Table of volume per atom, formation energy and density of states near the Fermi level for crystals of space group R3m that contain carbon

The volume per atom, formation energy and density of states near the Fermi level of 8 crystals of space group R3m that contain carbon follow. They were calculated with SIESTA, using PBEsol.

| crystal | volume per atom (Å³) | formation energy (eV/atom) | DOS within 0.2 eV of the Fermi level (states/eV per atom) |
|---|---|---|---|
| HfTa2NbC4 | 11.312 | -0.82 | 0.3 |
| HfTa2WC4 | 11.089 | -0.63 | 0.3 |
| NbSi4Ge4C | 19.372 | 0.35 | 0.4 |
| Si6SnC | 18.868 | 0.27 | 0.1 |
| Si3C2 | 11.752 | -0.01 | 0.2 |
| Si3C | 14.422 | 0.25 | 0.2 |
| Si4Ge4PbC | 20.722 | 0.41 | 0.2 |
| HfWSiC | 14.039 | -0.38 | 0.4 |

There is a positive tendency. Where the volume per atom is larger, the formation energy is mostly higher too. An exception: HfTa2NbC4 has a larger volume per atom than HfTa2WC4 (11.312 Å³ against 11.089 Å³). Its formation energy is lower all the same (-0.82 eV/atom against -0.63 eV/atom). The formation energy is highest for Si4Ge4PbC, 0.41 eV/atom, and lowest for HfTa2NbC4, -0.82 eV/atom. Crystals that contain hafnium: 3 entries, mean formation energy -0.61 eV/atom. All others: mean formation energy 0.25 eV/atom.